# Electron affinity, band gap and ionisation energy of films with (100) faces

Below are 13 films with (100) faces with their electron affinity, band gap and ionisation energy. I computed every value in VASP 6.6.1 at the PBE level. The structures used here had already been relaxed with r2SCAN.

| crystal | crystal structure | film | electron affinity (eV) | band gap (eV) | ionisation energy (eV) |
|---|---|---|---|---|---|
| Mg4ZnO5(100) | C2/m | 17.2 Å | 4.058 | 0.3 | 4.32 |
| Si2Ge3Sn(100) | I-4m2 | 8.1 Å, H-capped | 3.477 | 0.8 | 4.32 |
| SiGe5(100) | I-4m2 | 8.0 Å, H-capped | 3.241 | 1.2 | 4.42 |
| SiSn(100) | Imm2 | 8.4 Å, H-capped | 3.420 | 1.1 | 4.54 |
| In3SbAsP(100) | Imm2 | 10.9 Å | 4.139 | 0.5 | 4.63 |
| AlIn2As3(100) | I-4m2 | 8.4 Å | 3.916 | 1.1 | 4.98 |
| PbSbS2Br(100) | C2/m | 6.8 Å | 4.758 | 0.4 | 5.13 |
| GaAlN2(100) | P-4m2 | 11.0 Å | 3.546 | 2.0 | 5.55 |
| Sr2TaGaO6(100) | I4/m | 11.1 Å | 2.580 | 3.3 | 5.84 |
| ZrO2(100) | P4_2/nmc | 3.6 Å | 2.562 | 3.6 | 6.12 |
| LaTaSiGeO8(100) | I-4m2 | 3.5 Å | 4.687 | 2.0 | 6.65 |
| MgSb2O6(100) | P4_2/mnm | 7.0 Å | 6.226 | 1.9 | 8.17 |
| GeO2(100) | Pbcn | 8.6 Å | 6.421 | 1.9 | 8.37 |

In this table ZrO2(100) reaches the largest band gap, 3.6 eV, while Mg4ZnO5(100) has the smallest band gap, 0.3 eV. I see a tendency for crystals with a higher ionisation energy to have a larger band gap too, with some exceptions. Against this tendency, the band gap of PbSbS2Br(100) (0.4 eV) is smaller than that of SiGe5(100) (1.2 eV), although PbSbS2Br(100) has a higher ionisation energy (5.13 eV against 4.42 eV). The tendency likewise fails for GeO2(100) against Sr2TaGaO6(100). The ionisation energy is higher for GeO2(100) (8.37 eV) than for Sr2TaGaO6(100) (5.84 eV), while the band gap is smaller for GeO2(100) (1.9 eV) than for Sr2TaGaO6(100) (3.3 eV). The mean band gap comes to 2.2 eV over the 6 crystals that contain oxygen, and to 1.0 eV over all others.